The 9 crystals that contain caesium in the table are listed with their density and mean nearest-neighbour distance. These were obtained from calculations with PET-OMat-S+D3(BJ) in UPET 0.3.1. The column of mean atomic mass is derived from the formula and is not a result of the calculations.

```
crystal       structure  density (g/cm³)  mean nearest-neighbour distance (Å)  mean atomic mass (u)
CsP2H5O8            P-1             2.79                               1.3319                    20
Cs2NaScCl6        Fm-3m             3.15                               2.7616                    55
Cs2NaInCl6        Fm-3m             3.46                               2.7992                    62
Cs3La3Si2Cl4         Cc             3.77                               3.0402                    84
Cs2Cd3SeN2       P6/mmm             4.09                               2.6174                    89
Cs2SnI4BrCl        I4mm             4.52                               3.0257                   112
CsRbSr2I6        P4/mmm             3.73                               3.4401                   116
CsRbSn2I6        P4/mmm             4.26                               3.3447                   122
Cs4Au6S5           P31m             6.45                               2.6387                   125
```

A higher density generally goes with a higher mean atomic mass. Compare Cs2Cd3SeN2 with CsRbSr2I6: the density is 4.09 g/cm³ and 3.73 g/cm³, so Cs2Cd3SeN2 has the higher density. The mean atomic mass of Cs2Cd3SeN2 (89 u) is nevertheless lower than that of CsRbSr2I6 (116 u). Why is CsRbSr2I6 less dense than Cs2Cd3SeN2 despite its heavier atoms? Its volume per atom is 51.5 Å³, that of Cs2Cd3SeN2 is 36.1 Å³. As density is the ratio of mean atomic mass to volume per atom, the larger volume per atom of CsRbSr2I6 explains the result. Highest value of density: Cs4Au6S5, 6.45 g/cm³. Lowest value: CsP2H5O8, 2.79 g/cm³. Whether every crystal listed here can be made is not determined by these calculations, and some are known only as calculated structures.